### Computed elastic constant C12, longitudinal speed of sound and elastic constant C33 across crystals that contain carbon

This section collects elastic constant C12, longitudinal speed of sound and elastic constant C33 for 13 crystals that contain carbon. The values are results of MACE-MPA-0+D3(BJ) calculations carried out with MACE 0.3.16.

| crystal | structure | C12 (GPa) | longitudinal speed of sound (km/s) | C33 (GPa) |
|---|---|---|---|---|
| AlSiCN | P3m1 | 145 | 11.007 | 505.73 |
| YAl2CNO | R-3m | 111 | 8.518 | 290.63 |
| TiSiC2 | P6_3mc | 190 | 8.363 | 244.20 |
| Al2CS | P3m1 | 102 | 8.258 | 190.93 |
| Al2AsCNO | R-3m | 144 | 7.991 | 299.00 |
| YAlCO | P6_3mc | 99 | 7.917 | 230.62 |
| YScCO | P6_3mc | 97 | 6.868 | 202.79 |
| YGaCO | P6_3mc | 90 | 6.441 | 242.20 |
| YInCO | P6_3mc | 95 | 5.575 | 166.75 |
| NbInC2 | P6_3mc | 92 | 5.128 | 168.09 |
| ZnSe3C | R-3c | 46 | 3.676 | 57.65 |
| SnCO4 | I-4 | 13 | 3.573 | 36.16 |
| NbTlC2 | P6_3mc | 48 | 3.525 | 136.90 |

The highest longitudinal speed of sound in the table belongs to AlSiCN, at 11.007 km/s, and the lowest to NbTlC2, at 3.525 km/s. The longitudinal speed of sound and the elastic constant C12 tend to rise together: a higher longitudinal speed of sound usually comes with a higher elastic constant C12. Against this trend, AlSiCN has a higher longitudinal speed of sound than TiSiC2 (11.007 km/s versus 8.363 km/s), and still the elastic constant C12 of AlSiCN is lower: 145 GPa against 190 GPa. Each step down the group in the series YAlCO 7.917 km/s, YGaCO 6.441 km/s, YInCO 5.575 km/s brings a lower value of the longitudinal speed of sound.